## Fermi velocity and degree of spin polarisation near the Fermi level across crystals of two elements

PBEsol calculations in ABINIT 10.8.3 gave the Fermi velocity and degree of spin polarisation near the Fermi level listed here for 11 crystals of two elements.

| crystal | structure | mean Fermi velocity (×10⁵ m/s) | degree of spin polarisation (%) |
|---|---|---|---|
| FePd | P4/mmm | 4.7 | 57.37 |
| FePd | R-3m | 3.9 | 66.67 |
| Fe3Sn | Fm-3m | 3.3 | 33.21 |
| CoCu | CsCl type | 3.2 | 69.76 |
| Co2Ir | CdI2 type | 3.2 | 16.98 |
| CoGe | CsCl type | 3.2 | 47.01 |
| TiAg | CsCl type | 2.8 | 2.93 |
| FePd | CsCl type | 2.8 | 83.30 |
| GaFe3 | Fm-3m | 2.6 | 39.53 |
| TiCo3 | Cu3Au type | 2.3 | 50.87 |
| CeTe | rock salt | 1.0 | 74.40 |

Of all entries, FePd (CsCl type) has the highest degree of spin polarisation near the Fermi level (83.30 %) and TiAg the lowest degree of spin polarisation near the Fermi level (2.93 %). In this table, Fermi velocity and degree of spin polarisation near the Fermi level show no clear relation. Of the crystals, 3 contain palladium. Their mean degree of spin polarisation near the Fermi level is 69.11 %, against 41.84 % for the others.